# A survey of crystals that contain tin: computed minimum optical phonon frequency and volume per atom

For 10 crystals that contain tin, the minimum optical phonon frequency and volume per atom listed in the table are results of calculations carried out with GPAW 26.7.0 at the PBEsol level.

| crystal | structure | min. optical phonon at Γ (cm⁻¹) | volume per atom (Å³) |
|---|---|---|---|
| Na2CdSnTe4 | I-42m | 37.2 | 29.760 |
| Si3Sn | R-3m | -35.0 | 24.867 |
| SnO2 | P3_121 | 96.5 | 16.479 |
| TiGe2SnO6 | Fm-3m | -262.9 | 12.061 |
| Sn2PbSe2S | P-3m1 | 39.8 | 25.885 |
| Sn4Te3Se | P4/mmm | -47.0 | 29.782 |
| Si3Sn | P-3m1 | 45.3 | 23.279 |
| AgAu2Sn | P-6m2 | 77.9 | 21.207 |
| CaSnO3 | cubic perovskite | -138.0 | 12.950 |
| Sn2SeS | Pmm2 | -54.3 | 25.129 |

Of the crystals in the table, Sn4Te3Se has the largest volume per atom, at 29.782 Å³, while TiGe2SnO6 has the smallest, at 12.061 Å³. Within this table, the minimum optical phonon frequency and the volume per atom show no clear relation to each other. Imaginary phonon frequencies appear in the table with a negative sign. Wherever they occur, the structure in its present form is not stable.